Point defects in crystals that contain nitrogen: distance to the site's neighbours and change in volume per atom

Below are 6 point defects in crystals that contain nitrogen. Their distance to the site's neighbours and change in volume per atom were calculated using r2SCAN+D4 as implemented in VASP.

```
crystal    crystal structure                      defect  mean distance to neighbours (Å)  change in volume (%)
Sr2N                    R-3m                       25% B                            2.781                   6.5
Al2PN                    R3m  Si-doped, cell of 28 atoms                            2.371                   4.4
InN                 wurtzite                       25% C                            2.207                   2.0
Al2GaInN4                 Pm                       25% C                            2.040                   3.8
GaAlN2                 I-42d  Zn-doped, cell of 32 atoms                            1.994                   0.9
Al5GaN6                 P31m                     16.7% C                            1.982                   3.2
```

Sr2N with 25% B has the largest change in volume per atom in the table (6.5 %), and Zn-doped GaAlN2 the smallest change in volume per atom (0.9 %). Crystals with a larger change in volume per atom tend to have a larger distance to the site's neighbours as well. One exception is Al2GaInN4 with 25% C, whose change in volume per atom of 3.8 % is larger than the 2.0 % of InN with 25% C, whilst its distance to the site's neighbours, 2.040 Å, is smaller than 2.207 Å. Averaged over the 3 crystals that contain gallium, the change in volume per atom is 2.6 %. For the others it is 4.3 %.